A table of volume per atom and density for crystals of two elements

In this example, VASP 6.6.1 and PBE were used to calculate the volume per atom and density for 11 crystals of two elements, and the results are collected in the table below. Unlike the other columns, the mean atomic mass comes from the formula alone, not from the calculations.

```
crystal	mean atomic mass (u)	volume per atom (Å³)	density (g/cm³)
Al6N (P3m1)	25	15.42	2.71
NbC2 (I4/mmm)	39	9.71	6.67
TiSe (NiAs type)	63	17.28	6.09
CuW (zinc blende)	124	20.05	10.24
In5Sb (P4/mmm)	116	27.80	6.93
Hf7S (Pm-3)	160	21.24	12.52
Ba5Y3 (P6/mmm)	119	45.77	4.32
SiC2 (Pm)	17	16.40	1.76
Cs2Au (CdI2 type)	154	72.21	3.55
TiTe (R-3m)	88	27.52	5.29
Mg2S (I4/mcm)	27	20.12	2.22
```

Among these crystals, Hf7S has the highest density (12.52 g/cm³). The lowest value, 1.76 g/cm³, is found for SiC2. One trend stands out: when the mean atomic mass is higher, the density is in most cases higher too. Exceptions do occur, such as Cs2Au compared with NbC2. With 154 u against 39 u, Cs2Au has the higher mean atomic mass, but its density (3.55 g/cm³) is lower than that of NbC2 (6.67 g/cm³). The atoms of Cs2Au are heavier, yet Cs2Au is the less dense of the two. The reason is that they take up more room: 72.21 Å³ per atom against 9.71 Å³ for NbC2. Density is mean atomic mass divided by volume per atom, so the extra volume more than makes up for the extra mass. A second exception appears when we compare Ba5Y3 with TiSe. Of the two, Ba5Y3 has the higher mean atomic mass (119 u against 63 u), yet its density is lower than that of TiSe (4.32 g/cm³ against 6.09 g/cm³). Since density is mean atomic mass divided by volume per atom, heavier atoms can be outweighed by a larger volume. That is what happens for Ba5Y3: its volume per atom is 45.77 Å³, against 17.28 Å³ for TiSe, so it ends up less dense despite its heavier atoms. Keep in mind that volumes from PBE usually come out slightly larger than measured, which makes the densities slightly too low.